Distance to the site's neighbours, density of states near the Fermi level and change in volume per atom, computed for point defects in crystals that contain copper

The following table gives distance to the site's neighbours, density of states near the Fermi level and change in volume per atom for 11 point defects in crystals that contain copper, as calculated by VASP at the r2SCAN level.

| crystal | crystal structure | defect | mean distance to neighbours (Å) | DOS within 0.4 eV of the Fermi level (states/eV per atom) | change in volume (%) |
|---|---|---|---|---|---|
| ZrCuSi2 | P4/nmm | 12.5% Ta | 2.83 | 0.29 | -1.502 |
| Al4CuRu | P4/mmm | 6.25% Zn | 2.76 | 0.34 | -0.035 |
| Al7Cu | C2/m | 14.3% Si, −3.6% biaxial strain in the (001) plane | 2.74 | 0.33 | -1.217 |
| CuPt | R-3m | 6.25% Ag | 2.71 | 0.46 | 0.345 |
| MgCu | CsCl type | Au-doped, cell of 32 atoms | 2.68 | 0.27 | -0.811 |
| Cu | fcc | 12.5% V | 2.57 | 0.47 | 5.229 |
| Al2Cu | I4/mcm | 25% Pt | 2.57 | 0.31 | 2.983 |
| CaCuP | P6_3/mmc | 25% Cd | 2.50 | 0.20 | 7.183 |
| LaCuO3 | R-3c | 25% Cd | 2.15 | 0.27 | 6.287 |
| Ba2CuO3 | Immm | 6.67% N | 1.98 | 0.17 | 0.635 |
| BaCuO2 | Cmcm | 6.25% N | 1.85 | 0.27 | 0.535 |

Crystals with a larger distance to the site's neighbours tend to have a smaller change in volume per atom. One exception: distance to the site's neighbours is 2.57 Å for Cu with 12.5% V and 1.85 Å for BaCuO2 with 6.25% N, while change in volume per atom is 5.229 % for Cu with 12.5% V and 0.535 % for BaCuO2 with 6.25% N, so the change in volume per atom of Cu with 12.5% V is larger despite its larger distance to the site's neighbours. The largest value of distance to the site's neighbours belongs to ZrCuSi2 with 12.5% Ta (2.83 Å), the smallest to BaCuO2 with 6.25% N (1.85 Å). Crystals that contain oxygen (3 entries) have a mean distance to the site's neighbours of 1.99 Å, the others one of 2.67 Å.